Films with (001) faces: ionisation energy and band gap

The ionisation energy and band gap given here for 11 films with (001) faces are calculated values (PBE, Quantum ESPRESSO).

```
crystal       crystal structure                    film  ionisation energy (eV)  band gap (eV)
OsS2(001)                  Pa-3                   8.5 Å                   4.848           0.47
Sc2AlN3(001)               Immm                  18.5 Å                   3.378           0.72
Bi2Se3(001)                Pnma                   5.7 Å                   5.203           0.76
AgCl(001)             rock salt                  14.0 Å                   5.526           1.02
CaSnO3(001)                Pnma                   5.6 Å                   5.329           1.84
CsI3(001)                  Pnma                   5.2 Å                   6.083           2.06
Zr5S2O8(001)                  –  14 Å, S at the surface                   6.847           2.21
NbInO4(001)                P2/c                   7.8 Å                   6.563           2.47
YVO4(001)                I4_1/a                   8.5 Å                   7.275           2.66
TeO2(001)            P2_12_12_1                  17.6 Å                   6.935           2.97
SiO2(001)                     –   7 Å, O at the surface                   8.074           3.56
```

The largest band gap in the table is found for SiO2(001), with 3.56 eV. The smallest band gap is that of OsS2(001), with 0.47 eV. In general, the ionisation energy is higher where the band gap is larger. Compared with OsS2(001), Sc2AlN3(001) has a larger band gap (0.72 eV against 0.47 eV) and nevertheless a lower ionisation energy (3.378 eV against 4.848 eV).